The volume per atom and basal-plane phonon-limited resistivity at 300 K in the following table were computed in the unnamed plane-wave code with r2SCAN, for 7 crystals of space group R3m.

| crystal | volume per atom (Å³) | basal-plane phonon-limited resistivity at 300 K (μΩ cm) |
|---|---|---|
| ZrHfC | 16.82 | 25.4 |
| TiTaC2 | 13.55 | 22.5 |
| TaWC | 13.12 | 20.2 |
| ZrTiCN | 11.21 | 16.2 |
| Ti2AlN | 13.07 | 14.7 |
| Ti2AlC | 13.86 | 9.9 |
| BaNiCu2 | 20.51 | 9.3 |

Of all the crystals here, BaNiCu2 has the largest volume per atom (20.51 Å³), while ZrTiCN has the smallest (11.21 Å³). In this table, the volume per atom and the basal-plane phonon-limited resistivity at 300 K are not related in any clear way. If you separate the 4 crystals that contain titanium from the others, the mean volume per atom comes to 12.92 Å³ for them and 16.82 Å³ for the rest.